**Calculated formation energy, volume per atom and density for crystals that contain selenium**

Here are 11 crystals that contain selenium. For each one the table gives the formation energy, volume per atom and density. These are calculated values, from PBE+D3(BJ) runs in GPAW 26.7.0.

| crystal | formation energy (eV/atom) | volume per atom (Å³) | density (g/cm³) |
|---|---|---|---|
| W3SnSe7S (P3m1) | -0.420 | 20.59 | 8.4 |
| Bi4TeSe5 (C2/m) | -0.345 | 28.99 | 7.8 |
| HfSe2 (P6_3/mmc) | -1.160 | 24.14 | 7.7 |
| HfVSe4 (C2/m) | -0.951 | 21.68 | 7.0 |
| Mo4Se7S (Cm) | -0.724 | 19.38 | 6.9 |
| Mo2TeSeS2 (Cm) | -0.731 | 19.25 | 6.7 |
| MgHgSe2 (P6_3mc) | -0.694 | 27.65 | 5.7 |
| ZrTi4Se10 (P-3m1) | -1.156 | 21.13 | 5.6 |
| Sn2TeSeS2 (Cm) | -0.370 | 25.36 | 5.5 |
| SiSeS (Ima2) | -0.552 | 25.38 | 3.0 |
| Al2SeS (Cm) | -0.784 | 23.00 | 3.0 |

MgHgSe2 and ZrTi4Se10 have almost the same density: 5.7 g/cm³ and 5.6 g/cm³. Their volume per atom differs clearly, 27.65 Å³ against 21.13 Å³. These crystals show no clear relation between density and volume per atom. Density is mass per atom over volume per atom. Using u and Å³, the conversion factor to g/cm³ is 1.6605.